Computed Fermi velocity and density of states near the Fermi level for a set of crystals with the antifluorite structure

Using FLEUR at the PW91 level, we calculated the Fermi velocity and density of states near the Fermi level of 12 crystals with the antifluorite structure. The results are tabulated below. These calculations start from structures that had already been relaxed with PBEsol. Unlike the other columns, the mean atomic mass requires no calculation, as it is fixed by the formula.

```
crystal  mean Fermi velocity (×10⁵ m/s)  mean atomic mass (u)  DOS within 0.2 eV of the Fermi level (states/eV per atom)
Ga2Cu                              12.4                 67.66                                                      0.311
In2Au                              11.3                142.20                                                      0.348
Ga2Au                              11.2                112.14                                                      0.310
Al2Au                              10.9                 83.64                                                      0.304
Ir2P                               10.1                138.47                                                      0.293
Al2Pt                               9.9                 83.01                                                      0.393
Mg2Cd                               9.4                 53.67                                                      0.490
Mg2Zn                               9.2                 38.00                                                      0.479
Rh2P                                8.7                 78.93                                                      0.310
Mg2Sb                               7.6                 56.79                                                      0.666
Ni2P                                4.6                 49.45                                                      0.796
Fe2P                                3.4                 47.55                                                      1.060
```

The Fermi velocity ranges from 3.4 ×10⁵ m/s for Fe2P to 12.4 ×10⁵ m/s for Ga2Cu. As a rule, though not in every case, the Fermi velocity is higher where the mean atomic mass is higher.

Ir2P and Ga2Cu go against this tendency. Ir2P has the higher mean atomic mass (138.47 u against 67.66 u), yet its Fermi velocity is lower (10.1 ×10⁵ m/s against 12.4 ×10⁵ m/s). For the 4 entries that contain phosphorus, the mean Fermi velocity comes to 6.7 ×10⁵ m/s. For all other entries it is 10.2 ×10⁵ m/s. A steady rise in the Fermi velocity is seen when a single element is taken down its group: Al2Au 10.9 ×10⁵ m/s, Ga2Au 11.2 ×10⁵ m/s, In2Au 11.3 ×10⁵ m/s.